### Net spin moment per atom, volume per atom and band gap for a set of crystals of space group I-4: calculated values

For 6 crystals of space group I-4, the net spin moment per atom, volume per atom and band gap were calculated with PBE using VASP. The results are collected in the following table. The band gaps obtained with PBE tend to be smaller than those found by measurement. Calculations with PBE commonly produce slightly enlarged volumes and, as a consequence, slightly low densities. Whether all of these crystals can actually be prepared is not determined by the calculations, and several of them exist only on paper.

| crystal | net moment per atom (μB) | volume per atom (Å³) | band gap (eV) |
|---|---|---|---|
| ZrHfTiNbO8 | 0.03 | 11.12 | 0.00 |
| CaTiRuPbO6 | 0.20 | 12.10 | 0.00 |
| CaMgNi4O8 | 0.29 | 10.95 | 0.24 |
| TaOsP2O8 | 0.25 | 10.18 | 0.25 |
| BaCoSnSe4 | 0.43 | 30.90 | 0.54 |
| LiMnPO4 | 0.71 | 12.86 | 2.62 |

Crystals with a larger band gap tend to have a larger net spin moment per atom as well, although the relation is not strict. One departure from the trend concerns TaOsP2O8 and CaMgNi4O8. With a band gap of 0.25 eV, TaOsP2O8 lies above CaMgNi4O8 at 0.24 eV, but its net spin moment per atom, 0.25 μB, is smaller than that of CaMgNi4O8, 0.29 μB.